For 15 crystals that contain zinc we computed the volume per atom and formation energy with PET-OMAD-S+D3(BJ) in UPET 0.3.1, and the results are collected in the table. The mean atomic mass is included for reference and is simply worked out from the formula of each crystal.

```
crystal	structure	volume per atom (Å³)	formation energy (eV/atom)	mean atomic mass (u)
Zn3CdHg2Te3Se3	P31m	27.19	-0.25	110.79
ZnCdSe2	R3m	24.38	-0.52	83.93
MgZn5Te3Se3	P3m1	24.98	-0.48	80.91
Zn3Te2S	P3m1	24.12	-0.44	80.57
ZnCd2HgS4	P3m1	22.75	-0.58	77.38
ZnSe	NiAs type	17.81	-0.39	72.18
ZnCu2SnSe2S2	P1	20.25	-0.42	66.66
Zn2CdSeS2	I-4m2	21.36	-0.70	64.38
Zn3Se2S	Imm2	20.61	-0.69	64.36
Zn3Bi2S2Cl8	C2/m	22.40	-0.97	64.12
ZnCu2SnSeS3	P1	19.51	-0.48	60.79
ZnGa2S4	I-4	19.56	-0.84	47.58
ZnBeS2	Pmc2_1	16.09	-1.01	34.63
ZnSiN2	R-3m	8.33	-0.64	30.37
MgZn2Si3N6	Cm	10.36	-0.82	26.95
```

If you compare two crystals from the table, the one with the higher formation energy usually also has the higher mean atomic mass. The tendency does not hold for ZnSe and ZnCdSe2. The formation energy of ZnSe is higher, -0.39 eV/atom compared with -0.52 eV/atom, but its mean atomic mass, 72.18 u, is lower than that of ZnCdSe2, 83.93 u. If we split the table into the 3 crystals that contain tellurium and the rest, the mean formation energy comes out at -0.39 eV/atom and -0.67 eV/atom respectively.